# Band gap and ionisation energy of films that contain gallium

For each of 17 films that contain gallium, band gap and ionisation energy are given. These were obtained with r2SCAN, run in the unnamed code.

```
crystal           crystal structure                     film  band gap (eV)  ionisation energy (eV)
Li3Al2GaO6(010)                C2/m                   12.8 Å          4.164                   6.239
GaInF6(11-20)                   R-3                   12.9 Å          4.085                  10.125
GaAlP2(010)                  Pmc2_1                   13.3 Å          1.948                   5.636
GaAlAs2(11-20)                 P3m1                    8.0 Å          1.814                   5.618
GaN(110)                zinc blende                    4.9 Å          1.585                   5.717
AlGa2In3P6(100)                  C2                   18.0 Å          1.547                   5.560
Al4GaAs4P(11-20)                R3m                    8.0 Å          1.504                   5.622
Ga2InP3(10-10)               P6_3mc                   10.2 Å          1.352                   5.257
Sc3GaN4(100)                 I4/mmm                   11.2 Å          1.234                   3.959
GaCdSbSe(11-20)                 R3m                    6.5 Å          1.168                   5.352
ScGaN2(10-10)                  R-3m                    3.6 Å          1.077                   4.358
GaInAg2Se4(100)                 I-4                    6.0 Å          0.978                   5.755
AlGaAsP(010)                     Cm                    5.9 Å          0.702                   5.623
AlGa2SbP2(010)                    –  12 Å, Sb at the surface          0.490                   4.616
GaInSb2(100)                 Pmn2_1                    6.7 Å          0.468                   4.849
Al4GaSb5(11-20)                 R3m                    6.5 Å          0.290                   5.088
Ga2CO(11-20)                    R3m                    9.9 Å          0.205                   4.582
```

GaInF6(11-20) has the highest ionisation energy in the table, at 10.125 eV. Sc3GaN4(100) has the lowest, at 3.959 eV. Where the ionisation energy is higher, the band gap is usually larger as well. The trend is not followed by GaInAg2Se4(100) and AlGa2In3P6(100). The ionisation energy of GaInAg2Se4(100) is higher (5.755 eV, against 5.560 eV for AlGa2In3P6(100)), while the band gap of GaInAg2Se4(100), at 0.978 eV, is smaller than the 1.547 eV of AlGa2In3P6(100).